Table of Fermi velocity and lattice parameter a, crystals of the CdI2 type

This table holds calculated Fermi velocity and lattice parameter a for 14 crystals of the CdI2 type. The method was r2SCAN, and the program was GPAW.

| crystal | mean Fermi velocity (×10⁵ m/s) | a (Å) |
|---|---|---|
| CoNi2 | 3.669 | 2.4588 |
| Co2Ni | 3.562 | 2.4693 |
| Fe2Ni | 3.249 | 2.5455 |
| Co2Pd | 3.918 | 2.6205 |
| NiRu2 | 3.802 | 2.6442 |
| GaSi2 | 13.210 | 2.7284 |
| Al2Co | 5.284 | 2.7551 |
| AgAu2 | 13.694 | 2.9046 |
| Al2In | 13.585 | 3.0060 |
| W2C | 7.157 | 3.0559 |
| Ta2C | 5.080 | 3.1117 |
| Al2Pb | 12.659 | 3.2176 |
| Mg2Pb | 11.224 | 3.4211 |
| Ga2Pb | 12.973 | 3.6079 |

A larger lattice parameter a usually goes with a higher Fermi velocity in this table. The trend fails for Ta2C against GaSi2. Lattice parameter a: 3.1117 Å and 2.7284 Å. Fermi velocity: 5.080 ×10⁵ m/s and 13.210 ×10⁵ m/s. The Fermi velocity of Ta2C is lower despite the larger lattice parameter a. GaSi2 and Al2Co have nearly the same lattice parameter a, 2.7284 Å and 2.7551 Å. Their Fermi velocity differs clearly: 13.210 ×10⁵ m/s against 5.284 ×10⁵ m/s. Top of the range in lattice parameter a: Ga2Pb, 3.6079 Å. Bottom: CoNi2, 2.4588 Å. The 3 crystals that contain lead have a mean lattice parameter a of 3.4155 Å. The rest average 2.7545 Å.